**Lattice parameter a and band gap in crystals of space group Pmn2_1 that contain antimony, calculated values**

The table lists the lattice parameter a and band gap of 8 crystals of space group Pmn2_1 that contain antimony, calculated with PBE+D3(BJ) in VASP 6.6.1.

```
crystal	a (Å)	band gap (eV)
CuSbS2	3.87	0.000
Sb4Se3S3	3.92	0.909
NaSbTeSe	4.24	0.273
NbSbTe4	3.66	0.000
BiSbSe2I2	4.15	1.347
CoCuSb6	4.02	0.000
CuSbTe2	3.79	0.000
CuSbSe2	3.60	0.000
```

Of the crystals listed, NaSbTeSe has the largest lattice parameter a, at 4.24 Å, and CuSbSe2 the smallest, at 3.60 Å. In most cases, a crystal with a larger band gap also has a larger lattice parameter a. Sb4Se3S3 has a larger band gap than NaSbTeSe (0.909 eV against 0.273 eV). Its lattice parameter a, at 3.92 Å, is nevertheless smaller than the 4.24 Å of NaSbTeSe. The series CuSbS2 3.87 Å, CuSbSe2 3.60 Å, CuSbTe2 3.79 Å changes a single element down its group, and the lattice parameter a changes direction along the way.